The table lists 10 films that contain bromine. For each one it gives the minimum direct gap and electron affinity. All values were calculated with PBE in the unnamed plane-wave code.

| crystal | crystal structure | film | minimum direct gap (eV) | electron affinity (eV) |
|---|---|---|---|---|
| CsAuBr3(100) | I4/mmm | 4.0 Å | 0.433 | 5.123 |
| Cd3Br2F4(111) | – | 10 Å, Br at the surface | 2.067 | 5.056 |
| BiSb2I2Br(100) | P2_1 | 8.7 Å | 1.238 | 4.183 |
| Ca3Sn2Br10(001) | – | 11 Å, Sn at the surface | 3.008 | 3.276 |
| Li3AgBrCl3(100) | I4mm | 5.2 Å | 3.566 | 3.124 |
| Ca3Pb2Br10(001) | – | 11 Å, Pb at the surface | 3.158 | 3.068 |
| KBrO3(11-20) | R3m | 15.1 Å | 4.172 | 2.254 |
| CaBr2(001) | – | 11 Å, Ca at the surface | 4.203 | 2.177 |
| Sr2Ca3Br10(001) | – | 11 Å, Sr at the surface | 4.083 | 1.927 |
| LiBr(001) | rock salt | 8.3 Å | 4.911 | 1.794 |

As a rule, a larger electron affinity comes with a smaller minimum direct gap. There may be exceptions. The trend is not strict. For Cd3Br2F4(111) the electron affinity is 5.056 eV, for BiSb2I2Br(100) it is 4.183 eV. So Cd3Br2F4(111) has the larger electron affinity. But the minimum direct gap of Cd3Br2F4(111) (2.067 eV) is larger than that of BiSb2I2Br(100) (1.238 eV).